**Crystals of space group Fdd2 and their volume per atom, density and formation energy**

The table below lists the volume per atom, density and formation energy of 8 crystals of space group Fdd2, as calculated with SevenNet-l3i5 in SevenNet 0.13.0. Mean atomic masses are fixed by the chemical formula and therefore require no calculation.

```
crystal  mean atomic mass (u)  volume per atom (Å³)  density (g/cm³)  formation energy (eV/atom)
NbWCN                      76                10.922           11.508                       -0.46
Ag2O3                      53                13.328            6.572                        0.07
Au2O3                      88                14.055           10.443                       -0.03
VAlGe                      50                14.558            5.724                       -0.31
VGaGe                      64                14.725            7.266                       -0.22
Au2Se3                    126                24.746            8.466                       -0.03
Sr3As4                     80                29.270            4.559                       -0.96
SiSe2                      62                32.003            3.217                       -0.46
```

Of all the entries, SiSe2 shows the largest volume per atom (32.003 Å³) and NbWCN the smallest (10.922 Å³). As a rule, those crystals whose volume per atom is larger have a density that is lower. Not every crystal fits. Au2Se3 has a larger volume per atom than Ag2O3 (24.746 Å³ against 13.328 Å³), but a higher density (8.466 g/cm³ against 6.572 g/cm³). Au2Se3 takes up more volume per atom than Ag2O3 yet is denser. The heavier average mass of its atoms, 126 u against 53 u, accounts for this.